## Band gap, effective hole mass and effective electron mass of crystals that contain aluminium

Below are band gap, effective hole mass and effective electron mass for 7 crystals that contain aluminium. The values come from PBE+D3(BJ) calculations run in Quantum ESPRESSO 7.5. Structures come from an earlier relaxation with PBE. Mean atomic masses come from the formulas, not from the calculations.

```
crystal    structure  band gap (eV)  hole mass (mₑ)  mean atomic mass (u)  electron mass (mₑ)
LiAlO2          R-3m          6.184           1.834                  16.5               0.505
Al2BN3          Immm          2.304           0.591                  17.8               0.734
AlB5P6            Cm          0.985           0.306                  22.2               0.318
Al5P4N          Imm2          0.610           0.443                  27.3               0.452
Al2GaN3         Immm          2.474           0.720                  27.6               0.367
GaAlP2          P3m1          1.577           0.311                  39.7               0.360
AlGaCu2S4        I-4          1.014           0.520                  44.0               0.172
```

Mostly, the band gap is larger in crystals whose effective hole mass is larger. The tendency does not always hold. For Al5P4N, the effective hole mass is larger than for AlB5P6 (0.443 mₑ against 0.306 mₑ), and still its band gap is smaller (0.610 eV against 0.985 eV). Of all entries, LiAlO2 shows the largest band gap (6.184 eV) and Al5P4N the smallest (0.610 eV). Split the table into the 3 crystals that contain phosphorus and the rest. The mean band gap is 1.057 eV in the first group and 2.994 eV in the second.